### The density of states near the Fermi level and volume per atom of crystals that contain tin

This section treats 11 crystals that contain tin. The table gives their density of states near the Fermi level and volume per atom, each computed with PBE in Quantum ESPRESSO 7.5.

| crystal | DOS within 0.2 eV of the Fermi level (states/eV per atom) | volume per atom (Å³) |
|---|---|---|
| Ni3Cu3Sn2 (Amm2) | 0.5 | 13.7 |
| Ni4CuAgSn2 (R-3m) | 0.6 | 14.1 |
| NiRh2Sn (Heusler) | 1.3 | 14.9 |
| ZnPt2Sn (F-43m) | 0.5 | 17.0 |
| Zn3Pt3SnSb (Pmm2) | 0.3 | 17.4 |
| Ti3Sn (Cmcm) | 1.0 | 18.0 |
| AlSn (P3m1) | 0.5 | 23.0 |
| Si2Ge5Sn (R3m) | 0.1 | 24.4 |
| GeSnPbC (Pmm2) | 0.4 | 24.5 |
| CdSnTeS (P4/mmm) | 0.2 | 27.2 |
| SiSn2Pb (P3m1) | 0.3 | 33.6 |

The density of states near the Fermi level spans a range from 0.1 states/eV per atom for Si2Ge5Sn to 1.3 states/eV per atom for NiRh2Sn. Crystals with a higher density of states near the Fermi level mostly have a smaller volume per atom.

Ti3Sn and Ni3Cu3Sn2 depart from the trend. With a density of states near the Fermi level of 1.0 states/eV per atom, Ti3Sn exceeds Ni3Cu3Sn2 (0.5 states/eV per atom), yet the volume per atom of Ti3Sn, 18.0 Å³, is larger than that of Ni3Cu3Sn2, 13.7 Å³. The mean density of states near the Fermi level is 0.8 states/eV per atom among the 3 crystals that contain nickel and 0.4 states/eV per atom among the others.